# Maximum atomic spin moment and maximum gap near the Fermi level, calculated for point defects in crystals that contain indium

This table holds calculated maximum atomic spin moment and maximum gap near the Fermi level for 10 point defects in crystals that contain indium. The method was r2SCAN, and the program was GPAW 26.7.0.

\begin{tabular}{lrrrr}
\hline
crystal & crystal structure & defect & max. spin moment of an atom (μB) & max. gap near the Fermi level (eV) \\
\hline
MgIn4CdS8 & F-43m & 12.5\% Zn & 0.082 & 1.95 \\
In2O3 & R-3c & 25\% Cd & 0.118 & 1.50 \\
Al2InN3 & P3m1 & Cd-doped, cell of 36 atoms & 0.210 & 0.93 \\
InS & – & 25\% P, sheet & 0.231 & 0.80 \\
AlInS3 & P6\_3/mmc & In vacancy, cell of 29 atoms & 0.295 & 1.59 \\
Al3InO6 & R3 & Al vacancy (site 2 of 3), cell of 39 atoms & 0.384 & 3.54 \\
ScInO3 & R-3 & In vacancy, cell of 39 atoms & 0.432 & 3.00 \\
InCuO2 & R-3m & Cu-on-In antisite, cell of 28 atoms & 0.799 & 0.48 \\
InP & zinc blende & Ta-doped, cell of 32 atoms & 1.061 & 0.84 \\
YV2InO8 & I-4 & O vacancy (3-fold site), cell of 23 atoms & 1.166 & 1.58 \\
\hline
\end{tabular}

Maximum atomic spin moment and maximum gap near the Fermi level show no clear relation in this table. Averaged over the 3 crystals that contain sulfur, the maximum atomic spin moment is 0.203 μB, against 0.596 μB for the rest.